Table: band gap, electron affinity and ionisation energy of films with (110) faces

Runs in SIESTA 5.4.2 with LDA gave the band gap, electron affinity and ionisation energy of the 12 films with (110) faces listed in the table. Geometry: relaxed with r2SCAN prior to the calculations recorded here.

| crystal | crystal structure | film | band gap (eV) | electron affinity (eV) | ionisation energy (eV) |
|---|---|---|---|---|---|
| IrO2(110) | I4_1/amd | 5.5 Å | 0.16 | 5.7 | 5.811 |
| TaRhO4(110) | I4_1md | 7.1 Å | 0.24 | 6.5 | 6.752 |
| BN(110) | zinc blende | 3.8 Å | 0.35 | 6.2 | 6.514 |
| Pb2TeSe(110) | P4mm | 12.7 Å | 0.82 | 4.0 | 4.845 |
| AlN(110) | rock salt | 15.7 Å | 1.26 | 3.5 | 4.782 |
| NaLiSiH6(110) | F-43m | 10.0 Å | 1.53 | 3.2 | 4.722 |
| GaN(110) | zinc blende | 11.1 Å | 1.61 | 4.3 | 5.938 |
| Ge2N2O(110) | Cmc2_1 | 14.8 Å | 2.11 | 4.6 | 6.724 |
| Mg2SeS(110) | P4/mmm | 8.0 Å | 2.12 | 3.5 | 5.577 |
| Sr2SeS(110) | P4/mmm | 6.2 Å | 2.69 | 1.7 | 4.404 |
| ZrTiO4(110) | C2/m | 11.0 Å | 3.20 | 4.1 | 7.273 |
| CaBrCl(110) | P2/m | 3.5 Å | 4.15 | 2.2 | 6.373 |

The band gap was largest for CaBrCl(110) (4.15 eV) and smallest for IrO2(110) (0.16 eV). A larger electron affinity tended to go with a smaller band gap in this table.

Against this tendency, the band gap of ZrTiO4(110) (3.20 eV) was larger than that of NaLiSiH6(110) (1.53 eV), even though ZrTiO4(110) had the larger electron affinity (4.1 eV against 3.2 eV). For Ge2N2O(110) and Pb2TeSe(110) the tendency did not hold either. The electron affinity was 4.6 eV for Ge2N2O(110) and 4.0 eV for Pb2TeSe(110), so the electron affinity of Ge2N2O(110) was larger. The band gap was 2.11 eV for Ge2N2O(110) and 0.82 eV for Pb2TeSe(110), so the band gap of Ge2N2O(110) was larger.